## Crystals that contain selenium compared by band gaps

Calculations with PBE+D3 in CP2K provide the band gaps of the 18 crystals that contain selenium shown in the table below. Prior to these calculations, all structures were relaxed with PBE+D3(BJ). The column of mean atomic mass is obtained from the formula of each crystal rather than from the calculations.

```
crystal           band gap (eV)  mean atomic mass (u)
Al2SeS (R3m)              1.255                 41.25
AuSe (C2/m)               0.000                137.97
Sn4SeS7 (Cm)              1.011                 64.85
AlAgSeO (R3m)             0.000                 57.46
InSe (C2/m)               0.571                 96.90
Ga4Te3SeS2 (Cm)           0.000                 80.48
AlAuSeO (R3m)             0.000                 79.73
Bi4Te5Se (P2/m)           0.149                155.29
In4TeSeS2 (P3m1)          0.190                 91.25
Ga2SeS (R3m)              1.043                 62.62
Bi4Te3Se3 (Pm)            0.578                145.56
GaIn3Se4 (P3m1)           0.319                 91.26
GeSn2Se6 (C2/m)           0.000                 87.10
AlInSe2 (Cm)              1.153                 74.94
Sn2Se3S (P3m1)            0.435                 84.40
CuBiSe2 (Pmmn)            0.000                107.62
AlAuSe2 (Pmn2_1)          0.359                 95.47
AlCuSeO (R3m)             0.000                 46.37
```

InSe and Bi4Te3Se3 have nearly the same band gap, 0.571 eV and 0.578 eV, yet clearly different values of mean atomic mass, 96.90 u and 145.56 u. Within this set of crystals, the mean atomic mass does not appear to depend on the band gap in any systematic way. Of the crystals in the table, 3 contain oxygen. Their mean band gap is 0.000 eV, while that of the remaining crystals is 0.471 eV.